**Calculated electron affinity, ionisation energy and minimum direct gap of films that contain titanium**

Calculated values of electron affinity, ionisation energy and minimum direct gap are given below for 11 films that contain titanium. All were obtained with HSE03 in VASP 6.6.1. The crystal structures had been relaxed beforehand with PBEsol.

```
crystal,crystal structure,film,electron affinity (eV),ionisation energy (eV),minimum direct gap (eV)
HfTiO4(100),I-4m2,3.9 Å,3.028,8.114,5.4
MgTiO3(0001),R-3,18.5 Å,1.881,6.870,5.0
TiTl2F6(11-20),P-3m1,11.8 Å,3.595,8.307,4.7
TiSnO4(100),I-4m2,7.7 Å,4.033,8.032,4.4
ZrTiO4(100),I-4m2,5.8 Å,3.592,7.500,4.1
TiSiO4(100),Cmmm,15.6 Å,6.265,8.461,2.2
TiS2(110),I-42d,9.5 Å,5.003,6.914,1.9
TiAg4S4(100),I-42m,11.8 Å,4.551,6.072,1.6
TiSnS4(110),Imma,7.5 Å,5.284,6.484,1.2
Ti2Rh2AsP(110),–,"8 Å, P at the surface",3.705,4.100,0.4
Ti2Rh2SbAs(110),–,"8 Å, Sb at the surface",4.066,4.329,0.3
```

Of the crystals listed, HfTiO4(100) has the largest minimum direct gap, at 5.4 eV, and Ti2Rh2SbAs(110) the smallest, at 0.3 eV. A general tendency is seen: as the minimum direct gap becomes larger, the ionisation energy mostly becomes higher too. An exception is seen for MgTiO3(0001) and TiSiO4(100): MgTiO3(0001) has the larger minimum direct gap of the two (5.0 eV against 2.2 eV), yet its ionisation energy is lower (6.870 eV against 8.461 eV).